Maximum gap near the Fermi level, change in volume per atom and distance to the site's neighbours for a set of point defects in crystals that contain nitrogen

The entries in the table are the maximum gap near the Fermi level, change in volume per atom and distance to the site's neighbours of 11 point defects in crystals that contain nitrogen, computed with LDA in SIESTA.

| crystal | crystal structure | defect | max. gap near the Fermi level (eV) | change in volume (%) | mean distance to neighbours (Å) |
|---|---|---|---|---|---|
| YSc2In2N5 | R-3m | 6.67% C | 0.348 | 0.74 | 2.34 |
| Sc3Al2N5 | R-3m | 6.67% O | 0.271 | -0.27 | 2.19 |
| GaIn3N4 | P-43m | Mg-doped, cell of 32 atoms | 0.307 | 0.92 | 2.09 |
| AlGa2In2N5 | Imm2 | 20% C | 0.743 | 2.64 | 2.07 |
| PtN2 | Pa-3 | Ir-doped, cell of 24 atoms | 1.347 | 0.10 | 2.04 |
| Al2InN3 | Cmc2_1 | 16.7% O | 1.080 | 2.40 | 1.97 |
| GaAlN2 | P-4m2 | 25% Ge | 2.666 | 1.18 | 1.93 |
| Si3N4 | P6_3/m | 6.25% C | 3.004 | 1.43 | 1.81 |
| SiGeN2O | P2_1 | 16.7% B | 3.733 | -2.34 | 1.54 |
| BN | Fmm2 | O-doped, cell of 24 atoms | 2.621 | -5.25 | 1.48 |
| ZnSiN2 | R3m | 14.3% B | 1.514 | -3.19 | 1.44 |

The maximum gap near the Fermi level ranges from 0.271 eV for Sc3Al2N5 with 6.67% O to 3.733 eV for SiGeN2O with 16.7% B. Crystals with a larger maximum gap near the Fermi level tend to have a smaller distance to the site's neighbours, although the trend is not without exceptions. Si3N4 with 6.25% C and ZnSiN2 with 14.3% B go against this trend. Si3N4 with 6.25% C has the larger maximum gap near the Fermi level of the two (3.004 eV against 1.514 eV), yet its distance to the site's neighbours, 1.81 Å, is larger than that of ZnSiN2 with 14.3% B, 1.44 Å.